Exercise: lattice parameter a and formation energy of crystals of space group R-3m that contain tellurium

This exercise uses calculated data for 14 crystals of space group R-3m that contain tellurium. The table gives lattice parameter a and formation energy, obtained with LDA in SIESTA 5.4.2.

| crystal | a (Å) | formation energy (eV/atom) |
|---|---|---|
| Sn4Te3Se | 4.38 | −0.343 |
| Bi2TeSe2 | 4.22 | −0.308 |
| NiTe | 3.76 | −0.032 |
| GeBi2Te4 | 4.33 | −0.187 |
| Cd4Te3Se | 4.13 | −0.280 |
| BiSbTe3 | 4.33 | −0.174 |
| Sc2SnTe4 | 4.14 | −0.924 |
| Pb4P2Te2S5 | 3.98 | −0.446 |
| AlTe | 4.06 | −0.336 |
| Bi2Te2Se | 4.30 | −0.304 |
| PbSb2Te4 | 4.36 | −0.198 |
| In2SnTe4 | 4.28 | −0.276 |
| Sn5Te3Se2 | 4.35 | −0.370 |
| SnBi2Te4 | 4.40 | −0.248 |

Now we compare the formation energy with the lattice parameter a. In this table, no clear relation between them can be seen. Some crystals here contain tin, namely 5 of them. Their formation energy averages −0.432 eV/atom. The rest average −0.252 eV/atom. The formation energy ranges from −0.924 eV/atom for Sc2SnTe4 to −0.032 eV/atom for NiTe. So NiTe has the highest value, and Sc2SnTe4 has the lowest.